Mean nearest-neighbour distance, density and refractive index of crystals of space group Immm

The table lists mean nearest-neighbour distance, density and refractive index for 7 crystals of space group Immm. All values were calculated with PBEsol in VASP.

| crystal | mean nearest-neighbour distance (Å) | density (g/cm³) | long-wavelength refractive index |
|---|---|---|---|
| TiSi3O8 | 1.789 | 4.230 | 2.14 |
| HfTi3O8 | 1.957 | 5.742 | 2.65 |
| Zr3TiO8 | 2.016 | 5.129 | 2.40 |
| CsO | 2.205 | 4.870 | 1.81 |
| Hf2SN2 | 2.213 | 8.555 | 2.83 |
| Li3BrCl2 | 2.534 | 2.724 | 1.80 |
| KIn2Cl3 | 3.114 | 3.373 | 2.11 |

Refractive index and density go together, as a rule. A higher refractive index mostly comes with a higher density. TiSi3O8 breaks the tendency. With 2.14, its refractive index is higher than the 1.81 of CsO. Its density of 4.230 g/cm³ is lower than the 4.870 g/cm³ of CsO. The highest density belongs to Hf2SN2 (8.555 g/cm³), and the lowest density to Li3BrCl2 (2.724 g/cm³).